### Band gap and ionisation energy of films that contain gallium

Listed below are 10 films that contain gallium together with their band gap and ionisation energy. These values were obtained from calculations with r2SCAN+D4 performed in the unnamed plane-wave code.

```
crystal	crystal structure	film	band gap (eV)	ionisation energy (eV)
Ga2PN(11-20)	P3m1	5.3 Å	1.4	5.6
Ga5AsP3N(100)	Imm2	3.8 Å	0.9	5.2
GaCuO2(11-20)	R-3m	7.4 Å	0.9	4.7
GaSb(110)	zinc blende	4.4 Å	1.2	5.0
AgGaS2(110)	I-42d	4.1 Å	2.9	6.5
GaAlAs2(11-20)	P3m1	4.0 Å	2.2	5.9
Zn2GaNO2(100)	Cmc2_1	14.4 Å	1.8	5.7
Al2Ga2SiO8(001)	C2/m	7.5 Å	2.3	6.9
Ga4CdBi4S(010)	R3m	4.4 Å	1.1	4.7
Ga2O3(11-20)	R-3	7.6 Å	2.8	8.0
```

The band gap and the ionisation energy tended to rise together: where the band gap was larger, the ionisation energy was usually higher as well. A comparison of Ga4CdBi4S(010) and Ga5AsP3N(100) gave a contrary result: Ga4CdBi4S(010) had a larger band gap (1.1 eV, against 0.9 eV for Ga5AsP3N(100)), but its ionisation energy was lower (4.7 eV, against 5.2 eV).